We calculated the outward shift of the neighbours and maximum shift of a host atom of 19 point defects in crystals that contain silicon with Tersoff in LAMMPS. The table gives the values.

```
crystal  crystal structure                                                                                         defect  mean outward shift of neighbours (Å)  max. shift of a host atom (Å)
Si5Ge3                  Cm                                                     Ge vacancy (site 1 of 3), cell of 31 atoms                                -0.667                            2.6
SiGe4                 C2/m                                                     Ge vacancy (site 4 of 4), cell of 29 atoms                                 0.114                            0.1
SiO2                  Ima2                                                      O vacancy (site 1 of 3), cell of 35 atoms                                -0.304                            0.8
SiGe3                 C2/m                          Si vacancy, +1% biaxial strain in the (11-20) plane, cell of 31 atoms                                 0.141                            0.1
SiGe11                P3m1                                                    Ge vacancy (site 5 of 11), cell of 47 atoms                                 0.101                            0.2
Si11Ge                P3m1                                                                   Ge vacancy, cell of 47 atoms                                 0.137                            0.2
Si3Ge2                Imm2                                                    Ge vacancy (next to 4 Ge), cell of 29 atoms                                 0.098                            0.1
SiGe                   R3m                                              Si-on-Ge antisite (site 3 of 5), cell of 30 atoms                                -0.033                            0.0
SiGe2                 C2/m  Ge vacancy (next to 3 Ge and 1 Si), +0.5% biaxial strain in the (001) plane, cell of 35 atoms                                 0.150                            0.2
Si7Ge5                  R3                                           Si vacancy (next to 1 Ge and 3 Si), cell of 23 atoms                                 0.224                            0.2
SiGe7                 P3m1                                                     Ge vacancy (site 6 of 7), cell of 31 atoms                                 0.085                            0.1
Si3C                  P3m1                                               Si-on-C antisite (site 1 of 3), cell of 36 atoms                                 0.325                            0.4
Si7C                 P-4m2                                                     Si vacancy (site 2 of 4), cell of 31 atoms                                 0.101                            0.1
Si3Ge                 Pmm2                     Si-on-Ge antisite, +1% biaxial strain in the (100) plane, cell of 32 atoms                                -0.035                            0.0
Si2Ge                I-4m2                                                                   Ge vacancy, cell of 29 atoms                                -0.139                            0.6
SiGe9                  I-4                                                            Ge-on-Si antisite, cell of 40 atoms                                 0.033                            0.0
SiC                    R3m                                                     Si vacancy (site 2 of 5), cell of 69 atoms                                 0.372                            0.4
Si9C                   R3m                                                     Si vacancy (site 8 of 9), cell of 39 atoms                                -0.115                            0.1
Si3Ge5               P-42m    Ge vacancy (next to 1 Ge and 3 Si), −1% biaxial strain in the (001) plane, cell of 31 atoms                                -0.142                            0.6
```

The outward shift of the neighbours ranged from -0.667 Å for the Ge vacancy in Si5Ge3 to 0.372 Å for the Si vacancy in SiC, so these two crystals had the smallest and the largest outward shift of the neighbours in the set. Within this set, knowing the maximum shift of a host atom of a crystal said little about its outward shift of the neighbours.